Calculations with PET-MAD-S 1.6, carried out in UPET, provided the distance to the site's neighbours and change in volume per atom of the 11 point defects in crystals that contain oxygen given in the table.

| crystal | crystal structure | defect | mean distance to neighbours (Å) | change in volume (%) |
|---|---|---|---|---|
| MgZn4O5 | I-4m2 | 25% Al | 1.844 | −0.615 |
| ReMoO6 | P4mm | 16.7% F | 1.963 | 2.990 |
| LiCuOs2O6 | R32 | Ni-doped, cell of 40 atoms | 1.982 | −0.479 |
| IrO2 | Pa-3 | 6.25% P | 2.044 | 4.172 |
| NbO | Pm-3m | 4.17% W | 2.102 | −0.384 |
| MgZnO2 | P3m1 | Cd-doped, cell of 32 atoms | 2.154 | 2.047 |
| BaRuO3 | R-3m | In-doped, cell of 30 atoms | 2.154 | 2.911 |
| ZrSiO4 | I4_1/amd | 12.5% Sc | 2.225 | −0.033 |
| Mg6ZnO7 | R-3m | 14.3% Cl | 2.694 | 19.643 |
| SrTiO3 | cubic perovskite | Mg-doped, cell of 40 atoms | 2.721 | −0.975 |
| BaTiO3 | P4mm | 25% Sr | 2.803 | −2.011 |

With 19.643 %, Mg6ZnO7 with 14.3% Cl has the largest change in volume per atom of all crystals in the table, whereas the change in volume per atom of BaTiO3 with 25% Sr is smallest, at −2.011 %. When the crystals are compared by distance to the site's neighbours, no consistent trend in the change in volume per atom is observed. The 3 crystals that contain zinc have a mean change in volume per atom of 7.025 %, whereas the mean for the remaining crystals is 0.774 %. Although the distances to the site's neighbours of Mg6ZnO7 with 14.3% Cl and Mg-doped SrTiO3 are almost equal, at 2.694 Å and 2.721 Å, their changes in volume per atom are clearly different, at 19.643 % and −0.975 %.